Listed below are the electron affinity, ionisation energy and minimum direct gap of 15 films that contain antimony. All values were calculated with HSE06 in VASP. The structures had been relaxed with PBE before these calculations.

| crystal | crystal structure | film | electron affinity (eV) | ionisation energy (eV) | minimum direct gap (eV) |
|---|---|---|---|---|---|
| Ga2SbP(100) | Pmn2_1 | 8.3 Å | 3.60 | 5.489 | 2.215 |
| AlGaSbP(11-20) | P3m1 | 8.3 Å | 3.61 | 5.459 | 1.869 |
| Al2InSb2As(11-20) | P3m1 | 8.7 Å | 3.81 | 5.280 | 1.809 |
| Al4GaSb5(11-20) | R3m | 8.8 Å | 3.87 | 5.211 | 1.786 |
| Al2GaSb3(11-20) | P3m1 | 8.8 Å | 3.84 | 5.196 | 1.778 |
| AlGa2Sb2As(010) | Imm2 | 4.3 Å | 3.60 | 5.358 | 1.759 |
| AlGa2SbAs2(11-20) | P3m1 | 10.4 Å | 3.97 | 5.287 | 1.577 |
| AlBSbAs(11-20) | R3m | 7.8 Å | 4.09 | 5.379 | 1.536 |
| GaIn2SbP2(11-20) | P3m1 | 8.5 Å | 3.70 | 5.228 | 1.526 |
| Ga3SbP2(010) | Imm2 | 6.1 Å | 4.60 | 4.762 | 1.206 |
| GaIn2SbAs2(010) | Imm2 | 13.1 Å | 3.87 | 4.941 | 1.069 |
| Ga3Sb2P(100) | I-4m2 | 8.5 Å | 3.93 | 4.955 | 1.029 |
| AlSb(110) | zinc blende | 6.6 Å | 4.75 | 5.330 | 1.024 |
| GaInSb2(11-20) | R3m | 11.4 Å | 3.88 | 4.895 | 1.018 |
| Sb2As3(11-20) | – | 10 Å, Sb at the surface | 3.89 | 4.123 | 0.425 |

Among these crystals, Ga2SbP(100) has the largest minimum direct gap, at 2.215 eV, and Sb2As3(11-20) the smallest minimum direct gap, at 0.425 eV. As a tendency, a higher ionisation energy is found together with a larger minimum direct gap. Compared with AlSb(110), Al2GaSb3(11-20) has the larger minimum direct gap (1.778 eV against 1.024 eV), yet its ionisation energy is lower, at 5.196 eV against 5.330 eV. The mean minimum direct gap is 1.642 eV for the 8 crystals that contain aluminium and 1.213 eV for the others.